Computed outward shift of the neighbours and maximum shift of a host atom across aluminium vacancies in crystals that contain nitrogen

The table below lists the outward shift of the neighbours and maximum shift of a host atom of 8 aluminium vacancies in crystals that contain nitrogen, all calculated with SevenNet-l3i5+D3(BJ) in SevenNet.

```
crystal     crystal structure                                      defect  mean outward shift of neighbours (Å)  max. shift of a host atom (Å)
Ga3AlN4                  P3m1                Al vacancy, cell of 31 atoms                                 0.223                          0.266
Al2GaN3                    Cm  Al vacancy (site 4 of 4), cell of 35 atoms                                 0.181                          0.242
InAlN2                   P3m1                Al vacancy, cell of 35 atoms                                 0.290                          0.386
AlGaInN3                   Cm  Al vacancy (site 1 of 2), cell of 23 atoms                                 0.481                          0.955
Al5GaN6                    Cm  Al vacancy (site 5 of 5), cell of 35 atoms                                 0.184                          0.216
Al2InN3                    Cm  Al vacancy (site 2 of 4), cell of 35 atoms                                 0.214                          0.330
AlN                  wurtzite                Al vacancy, cell of 35 atoms                                 0.187                          0.220
Sc2Al2InN5                R3m  Al vacancy (site 1 of 2), cell of 39 atoms                                 0.135                          0.168
```

Looking at outward shift of the neighbours alone, the Al vacancy in AlGaInN3 leads with 0.481 Å, and the Al vacancy in Sc2Al2InN5 trails with 0.135 Å. As a rule, outward shift of the neighbours and maximum shift of a host atom rise together in this table. The tendency has exceptions, among them the Al vacancy in Ga3AlN4 and the Al vacancy in Al2InN3. Although the outward shift of the neighbours of the Al vacancy in Ga3AlN4 is larger, at 0.223 Å against 0.214 Å, its maximum shift of a host atom is smaller: 0.266 Å against 0.330 Å.